## A comparison of sheets that contain tin by effective hole mass and minimum direct gap

For this report I calculated the effective hole mass and minimum direct gap of 16 sheets that contain tin with r2SCAN+D3(BJ), using VASP, and the results are collected in the table.

| crystal | form | hole mass (mₑ) | minimum direct gap (eV) |
|---|---|---|---|
| TiSn2S6 | single layer | 0.3 | 1.24 |
| SnSe2 | 2 layers | 0.3 | 1.32 |
| Sn4Se7S | 2 layers | 0.4 | 1.13 |
| ZrHfSn2S8 | single layer | 0.4 | 1.88 |
| HfSn2SeS5 | single layer | 0.4 | 1.63 |
| Sn3Se5S | 4 layers | 0.4 | 0.99 |
| Sn4Se5S3 | single layer | 0.4 | 1.23 |
| Sn4TeSe4S3 | 2 layers | 0.4 | 0.95 |
| PtSnS4 | single layer | 0.5 | 1.99 |
| Sn2SeS3 | 3 layers | 0.5 | 1.30 |
| PtSn2S6 | single layer | 0.5 | 2.23 |
| PtSnSe2S2 | single layer | 0.5 | 1.76 |
| MgSn5O6 | 2 layers | 1.0 | 1.91 |
| Pt2SnSe4S2 | single layer | 1.0 | 2.00 |
| SnS2 | 5 layers | 2.7 | 2.09 |
| ZnSn3O4 | single layer | 5.0 | 2.97 |

There is a rough trend in the table. The crystals with a larger effective hole mass usually also have a larger minimum direct gap. For Sn4Se7S and SnSe2, the relation is reversed. The effective hole mass of Sn4Se7S is larger (0.4 mₑ against 0.3 mₑ), but its minimum direct gap is smaller (1.13 eV against 1.32 eV). At the top of the range for minimum direct gap is ZnSn3O4 with 2.97 eV, and at the bottom is Sn4TeSe4S3 with 0.95 eV.